### Crystals of space group P-62m that contain sulfur: computed density of states near the Fermi level, formation energy and lattice parameter a

The calculations covered 6 crystals of space group P-62m that contain sulfur. They were done in CP2K 2026.2 with PBE. The table records the density of states near the Fermi level, formation energy and lattice parameter a for each.

| crystal | DOS within 0.2 eV of the Fermi level (states/eV per atom) | formation energy (eV/atom) | a (Å) |
|---|---|---|---|
| Hf3Bi2S3 | 0.218 | −0.84 | 7.346 |
| Re3P2S3 | 0.750 | 0.10 | 6.952 |
| Re3As2S3 | 0.621 | 0.27 | 6.997 |
| Re3Sb2S3 | 0.641 | 0.47 | 7.148 |
| Hf3As2S3 | 0.143 | −1.17 | 7.163 |
| Re3S3N2 | 0.653 | 0.72 | 6.626 |

The formation energy ranged from −1.17 eV/atom for Hf3As2S3 to 0.72 eV/atom for Re3S3N2. Formation energy and lattice parameter a tended to move in opposite directions. A higher formation energy usually came with a smaller lattice parameter a. An exception appeared with Re3Sb2S3. Its formation energy of 0.47 eV/atom exceeded the 0.10 eV/atom of Re3P2S3. Its lattice parameter a of 7.148 Å was nonetheless larger than that of Re3P2S3, which was 6.952 Å. In Re3P2S3 0.10 eV/atom, Re3As2S3 0.27 eV/atom, Re3Sb2S3 0.47 eV/atom, one element moved down its group. The formation energy rose without a break.